**Calculated values of change in volume per atom and maximum gap near the Fermi level for point defects in crystals that contain nitrogen**

The following table reports calculated change in volume per atom and maximum gap near the Fermi level for 12 point defects in crystals that contain nitrogen, obtained with PBEsol in the unnamed code.

```
crystal,crystal structure,defect,change in volume (%),max. gap near the Fermi level (eV)
Hf3N4,I-43d,"Ti-doped, cell of 28 atoms",-1.2,0.81
SiGe4SnN8,I-4,"Al-doped, cell of 28 atoms",0.3,1.67
Ge3N4,I-43d,3.12% C,0.5,0.89
Sc3AlInN5,Cm,"C-doped, cell of 30 atoms",0.8,0.68
ScAlN2,P3m1,"C-doped, cell of 36 atoms",0.8,2.52
Mg2InSbN4,Pmn2_1,"Au-doped, cell of 32 atoms",1.2,0.25
GeN2,Pa-3,6.25% F,2.0,1.99
ZnCN2,I-42d,"Cd-doped, cell of 48 atoms",2.0,3.30
Sc3Ga2InN6,P3m1,"S-doped, cell of 48 atoms",2.4,1.01
Li3N,P6/mmm,"C-doped, cell of 32 atoms",2.6,0.51
GaN,wurtzite,5.56% Cl,5.6,1.48
Y2C3N6,C2/m,16.7% As,25.5,1.18
```

With a change in volume per atom of 25.5 %, Y2C3N6 with 16.7% As stands at the upper end of the range, while Ti-doped Hf3N4, at −1.2 %, marks the lower end. No systematic correlation between the change in volume per atom and the maximum gap near the Fermi level is apparent in these data.